Young's modulus and volume per atom computed for crystals that contain tantalum

This file covers 15 crystals that contain tantalum. Their Young's modulus and volume per atom are results of calculations with PET-MAD-S 1.6 in UPET 0.3.1, not measured values. Mean atomic masses are derived from the formulas and do not depend on the calculations.

| crystal | structure | Young's modulus (GPa) | mean atomic mass (u) | volume per atom (Å³) |
|---|---|---|---|---|
| HfTiTa2N4 | Pmm2 | 464 | 80.5 | 10.529 |
| ZrTa3C4 | Pmmm | 370 | 85.3 | 11.555 |
| Ta2C | P-31m | 354 | 124.6 | 13.706 |
| TiTa2N3 | I4/mmm | 297 | 75.3 | 10.396 |
| Zr2HfTa2N5 | R-3m | 288 | 79.3 | 11.438 |
| TaWMo2As4 | Pmm2 | 283 | 107.0 | 16.479 |
| TiTa2VC2 | Pm | 282 | 80.8 | 12.865 |
| TaMo6 | Fmmm | 243 | 108.1 | 16.070 |
| ZrTaNbN3 | C2/m | 241 | 67.9 | 11.267 |
| TaNbP2 | Cm | 237 | 84.0 | 15.946 |
| TaSi | Cmmm | 226 | 104.5 | 15.716 |
| ScTaAlAs | Pm | 160 | 82.0 | 17.454 |
| ZrTa2Au | Ama2 | 143 | 162.5 | 18.661 |
| Ta2Nb5VN8 | P3m1 | 113 | 61.8 | 12.716 |
| LiTaAlP3 | Ama2 | 57 | 51.3 | 20.001 |

As a tendency, the Young's modulus is lower for crystals whose volume per atom is larger. One case that departs from this is TaWMo2As4, whose volume per atom of 16.479 Å³ exceeds the 12.716 Å³ of Ta2Nb5VN8, while its Young's modulus of 283 GPa is higher than the 113 GPa of Ta2Nb5VN8. Of the crystals listed, HfTiTa2N4 has the highest Young's modulus (464 GPa) and LiTaAlP3 the lowest (57 GPa).